# Computed densities of states near the Fermi level for crystals of space group Cmmm

Values for densities of states near the Fermi level of 8 crystals of space group Cmmm come from LDA calculations run in VASP 6.6.1. The crystal structures used here were relaxed with PBEsol first. Mean atomic mass comes straight from the formula, not from the calculations.

```
crystal,mean atomic mass (u),DOS within 0.2 eV of the Fermi level (states/eV per atom)
NbNF,42.0,0.527
Mn3Zn4Ag,66.8,0.734
ZrHf2NbN4,74.6,0.369
WMo,139.9,0.557
Mn3Zn4Au,77.9,0.684
Mn3Zn4Cu,61.2,0.726
TiIrO4,50.7,0.364
TiNbGe2,71.5,0.550
```

In this set, the density of states near the Fermi level shows no clear trend with the mean atomic mass. Mean density of states near the Fermi level: 0.715 states/eV per atom for the 3 crystals that contain zinc, 0.473 states/eV per atom for the others. The density of states near the Fermi level ranges from 0.364 states/eV per atom for TiIrO4 to 0.734 states/eV per atom for Mn3Zn4Ag. Mn3Zn4Cu 0.726 states/eV per atom, Mn3Zn4Ag 0.734 states/eV per atom, Mn3Zn4Au 0.684 states/eV per atom: the density of states near the Fermi level changes direction along the group.